Calculated maximum gap near the Fermi level, distance to the site's neighbours and change in volume per atom for point defects in crystals that contain germanium

The table lists maximum gap near the Fermi level, distance to the site's neighbours and change in volume per atom for 9 point defects in crystals that contain germanium. I calculated every value with r2SCAN+rVV10, running the unnamed code.

```
crystal    crystal structure                      defect  max. gap near the Fermi level (eV)  mean distance to neighbours (Å)  change in volume (%)
GeAs2Te4                R-3m                    12.5% Bi                                0.31                           3.0802                  2.51
GeSb2Te4                 R3m  Pb-doped, cell of 28 atoms                                0.23                           3.0421                  2.29
Ge4TeSe2S                 Pm   I-doped, cell of 32 atoms                                0.48                           3.0131                 -0.81
GeS                     Pnma  Bi-doped, cell of 32 atoms                                0.80                           2.7208                  0.33
Ge                  P6_3/mmc  Fe-doped, cell of 48 atoms                                0.50                           2.2919                 -0.73
GeSnO4                  Cmmm  In-doped, cell of 24 atoms                                1.93                           2.1229                  4.81
In2Ge2O7               Fd-3m   B-doped, cell of 44 atoms                                1.29                           2.1043                  0.47
GeO2                  rutile                    12.5% Pb                                1.76                           2.0838                  6.03
Ge3N4                 P6_3/m  Se-doped, cell of 42 atoms                                1.62                           1.9837                  0.61
```

Broadly speaking, a crystal with a larger distance to the site's neighbours has a smaller maximum gap near the Fermi level, but the pattern is not strict. In-doped GeSnO4 and Se-doped Ge3N4 go the other way. The distance to the site's neighbours is 2.1229 Å for In-doped GeSnO4 and 1.9837 Å for Se-doped Ge3N4, so larger for In-doped GeSnO4, but the maximum gap near the Fermi level of In-doped GeSnO4 is larger, 1.93 eV against 1.62 eV. On average, the maximum gap near the Fermi level is 1.66 eV for the 3 crystals that contain oxygen and 0.66 eV for the others.